# Density of states near the Fermi level and work function of films that contain ruthenium

Let's look at 8 films that contain ruthenium. We use VASP with PBE+rVV10L to calculate their density of states near the Fermi level and work function, and the table sums them up. Before these calculations, we relax the crystal structures with a different method, PBE.

| crystal | crystal structure | film | DOS within 0.2 eV of the Fermi level (states/eV per atom) | work function (eV) |
|---|---|---|---|---|
| CoNi3PtRu(100) | – | 13 Å, Ru at the surface | 1.4 | 5.13 |
| Fe2RuOs(110) | – | 8 Å, Os at the surface | 1.3 | 4.95 |
| Fe2RhRu(110) | – | 8 Å, Rh at the surface | 1.5 | 4.92 |
| FeRu(110) | – | 8 Å, Ru at the surface | 1.5 | 4.91 |
| RuWN(100) | P4/nmm | 7.1 Å | 0.7 | 4.69 |
| Fe2NiRu(110) | – | 8 Å, Ni at the surface | 1.2 | 4.69 |
| NiRuGe2(100) | P2_1 | 14.3 Å | 0.5 | 4.48 |
| Al4CuRu(100) | P4/nmm | 10.3 Å | 0.5 | 4.43 |

When the work function goes up, the density of states near the Fermi level mostly goes up with it. Not every pair follows it. Fe2RuOs(110) has a work function of 4.95 eV and FeRu(110) one of 4.91 eV, but the density of states near the Fermi level of Fe2RuOs(110) is 1.3 states/eV per atom, which is lower than the 1.5 states/eV per atom of FeRu(110). Of all these crystals, Al4CuRu(100) shows the smallest work function at 4.43 eV, while CoNi3PtRu(100) reaches 5.13 eV, the largest work function here.